Using UPET 0.3.1 with PET-OMat-S, we calculated the elastic constant C11, elastic constant C33, elastic constant C12 and elastic constant C44 of 10 crystals that contain scandium. The results are tabulated here.

| crystal | structure | C11 (GPa) | C33 (GPa) | C12 (GPa) | C44 (GPa) |
|---|---|---|---|---|---|
| ScIn3B3 | R3m | 123.4 | 134.92 | 19 | 30 |
| LaScBi2O6 | R3 | 127.7 | 106.22 | 92 | 38 |
| ScInCu | P6_3/mmc | 152.9 | 107.82 | 76 | 35 |
| YSc4N5 | R-3m | 372.9 | 388.87 | 94 | 137 |
| Sc2Ga8Cu | P4/mmm | 114.5 | 120.44 | 39 | 34 |
| ScAlGa3InN6 | R3 | 261.6 | 235.98 | 110 | 76 |
| Sc3N2 | R-3m | 265.4 | 224.62 | 70 | 4 |
| Sc2AgAsSe2 | I-4m2 | 63.2 | 49.83 | 41 | 8 |
| ScAlAs2 | R3m | 83.6 | 110.26 | 38 | 7 |
| ScTi2N | P6_3/mmc | 204.5 | 212.45 | 73 | 29 |

With 137 GPa, the elastic constant C44 of YSc4N5 is the highest in the set. At the other end, Sc3N2 has 4 GPa. In general, elastic constant C44 and elastic constant C12 rise together in this set. Compared with Sc3N2, ScIn3B3 has a higher elastic constant C44 (30 GPa versus 4 GPa) and yet a lower elastic constant C12 (19 GPa versus 70 GPa). A further exception is Sc2Ga8Cu: its elastic constant C44 of 34 GPa is higher than the 29 GPa of ScTi2N, yet its elastic constant C12 of 39 GPa is lower than that of ScTi2N (73 GPa).